Computed minimum optical phonon frequency, mean nearest-neighbour distance and formation energy of some crystals of space group P6/mmm

Calculations with PET-OMAD-S in UPET give the minimum optical phonon frequency, mean nearest-neighbour distance and formation energy of the 8 crystals of space group P6/mmm collected in the table.

| crystal | min. optical phonon at Γ (cm⁻¹) | mean nearest-neighbour distance (Å) | formation energy (eV/atom) |
|---|---|---|---|
| VB2 | 459.8 | 1.91 | -0.796 |
| NbB2 | 402.5 | 2.00 | -0.784 |
| TaB2 | 388.8 | 2.00 | -0.719 |
| SrZn5 | 91.5 | 2.70 | -0.215 |
| BaSrHg10 | -27.4 | 3.11 | -0.294 |
| LaIn3Si2 | -36.8 | 2.94 | 0.022 |
| BaScIr6Si4 | -82.5 | 2.54 | -0.721 |
| CaLi10Cd | -250.8 | 2.90 | 0.052 |

By and large, the formation energy falls as the minimum optical phonon frequency rises in this table, so that a higher minimum optical phonon frequency usually means a lower formation energy. Not every pair fits, however. For SrZn5 and BaScIr6Si4 the minimum optical phonon frequency is 91.5 cm⁻¹ and -82.5 cm⁻¹, and the formation energy is -0.215 eV/atom and -0.721 eV/atom, so the higher minimum optical phonon frequency here goes with the higher formation energy. The minimum optical phonon frequency ranges from -250.8 cm⁻¹ for CaLi10Cd to 459.8 cm⁻¹ for VB2. By convention, imaginary phonon frequencies are printed here as negative numbers. Any such value tells us that the structure is not stable in this form.